Listed are 10 crystals that contain zinc with their density, longitudinal speed of sound and Poisson's ratio, as calculated with PET-OMAD-S in UPET.

```
crystal	structure	density (g/cm³)	longitudinal speed of sound (km/s)	Poisson's ratio
Li7Zn	P-6m2	1.3	4.773	0.2587
Zn3TeS2	Cmc2_1	4.9	4.611	0.2984
ZnAl2Te4	I-4	5.0	3.449	0.2412
Zn2CdSe2S	Cm	5.2	4.237	0.3273
Zn4Cd2Hg2P4Br3Cl	Fmm2	5.3	3.341	0.3294
ZnSnAs2	Amm2	5.5	4.066	0.2940
Zn5Te3Se2	R3m	5.6	3.915	0.3022
MgZn3Hg2Se6	Cm	6.1	3.562	0.3575
HgZnTe2	P3m1	6.9	3.044	0.3377
Zn3Cu7Au2	P321	11.1	4.088	0.3798
```

The highest Poisson's ratio, 0.3798, belongs to Zn3Cu7Au2, the lowest, 0.2412, to ZnAl2Te4. Crystals with a higher density generally have a higher Poisson's ratio. Although the density of ZnSnAs2 is higher than that of Zn2CdSe2S (5.5 g/cm³ against 5.2 g/cm³), its Poisson's ratio is lower (0.2940 against 0.3273).